**Lattice parameter b, volume per atom, formation energy and density of crystals of space group Ama2**

We calculated lattice parameter b, volume per atom, formation energy and density for 7 crystals of space group Ama2 with PBEsol. CP2K was used for all runs. The results are listed below.

```
crystal	b (Å)	volume per atom (Å³)	formation energy (eV/atom)	density (g/cm³)
W3Mo	7.093	15.86	0.100	16.9
NbW3	7.168	16.36	0.082	16.3
TiW3	7.085	15.87	0.059	15.7
TaW3	7.182	16.37	0.048	18.6
ZnAg2SnTe4	9.046	32.41	-0.201	5.8
InAgS2	8.195	24.22	-0.411	4.9
ZnIn2S4	7.698	23.50	-0.677	4.3
```

In most cases, the crystal with the larger lattice parameter b also has the larger volume per atom. An exception: W3Mo has a larger lattice parameter b than TiW3 (7.093 Å against 7.085 Å), yet its volume per atom of 15.86 Å³ is smaller than the 15.87 Å³ of TiW3. For ZnAg2SnTe4 the volume per atom is 32.41 Å³, the largest value here. For W3Mo it is 15.86 Å³, the smallest value.